Calculated values of the minimum direct gaps are reported for 8 crystals that contain tellurium. CP2K was used throughout, with LDA as the method. Prior to these calculations, all structures were relaxed at the rev-vdW-DF2 level. Unlike the other columns, the mean atomic mass is determined by the composition alone and was not calculated.

| crystal | structure | minimum direct gap (eV) | mean atomic mass (u) |
|---|---|---|---|
| MoTe2 | R3m | 1.080 | 117 |
| Pb2TeSe | C2/m | 0.737 | 155 |
| Ge8TeSe4S3 | Pm | 0.657 | 70 |
| Ge4Te2SeS | Pm | 0.477 | 82 |
| Ge4SnTe2S3 | R3m | 0.421 | 76 |
| MoTeSe | P3m1 | 0.302 | 101 |
| Ge2BiSb3Te8 | Pm | 0.301 | 124 |
| GeSb2Te4 | R3m | 0.254 | 118 |

Among the crystals considered, MoTe2 has the largest minimum direct gap, at 1.080 eV, while the smallest minimum direct gap, 0.254 eV, is obtained for GeSb2Te4. Within this set, the minimum direct gap and the mean atomic mass appear to be unrelated. For the 5 crystals that contain germanium, the minimum direct gap averages 0.422 eV, against 0.706 eV for all other entries.